### Numerical results for point defects in crystals that contain nitrogen: change in volume per atom, density of states near the Fermi level and distance to the site's neighbours

This table contains 12 point defects in crystals that contain nitrogen. For each, the change in volume per atom, density of states near the Fermi level and distance to the site's neighbours were calculated with PBEsol in VASP 6.6.1.

```
crystal     crystal structure                      defect  change in volume (%)  DOS within 0.4 eV of the Fermi level (states/eV per atom)  mean distance to neighbours (Å)
Hf2CN                    R-3m                      25% Sn                11.219                                                        0.1                             2.70
ZrHf4N5                  I4/m                    6.67% Cl                 3.136                                                        0.3                             2.49
Al4PN3                   P3m1  Se-doped, cell of 32 atoms                 0.047                                                        0.1                             2.45
MoN                    P6_3mc   F-doped, cell of 32 atoms                 1.342                                                        0.4                             2.35
ZrHf2TiN4                P2/m                     6.25% O                 0.241                                                        0.4                             2.32
Zr3Hf5N8                 P2/m                     12.5% C                 1.045                                                        0.3                             2.26
TaMoN2                   P3m1   O-doped, cell of 32 atoms                 0.450                                                        0.3                             2.24
HfTi3N4                  Cmmm                       25% O                 1.191                                                        0.4                             2.24
TaN                   WC type                    12.5% Nb                -0.007                                                        0.1                             2.23
ZrTi2N3                I4/mmm  Hf-doped, cell of 30 atoms                -0.318                                                        0.4                             2.16
Ti4Nb2C3N3                 Pm                       25% W                 0.629                                                        0.4                             2.16
ZrWN2                     P-6                    11.1% Hf                -0.148                                                        0.2                             2.10
```

Crystals with a larger change in volume per atom tend to have a larger distance to the site's neighbours. HfTi3N4 with 25% O and Se-doped Al4PN3 depart from this tendency. The change in volume per atom of HfTi3N4 with 25% O is larger (1.191 % against 0.047 %), but its distance to the site's neighbours is smaller (2.24 Å against 2.45 Å). The mean change in volume per atom is 3.366 % among the 5 crystals that contain hafnium and 0.285 % among the others.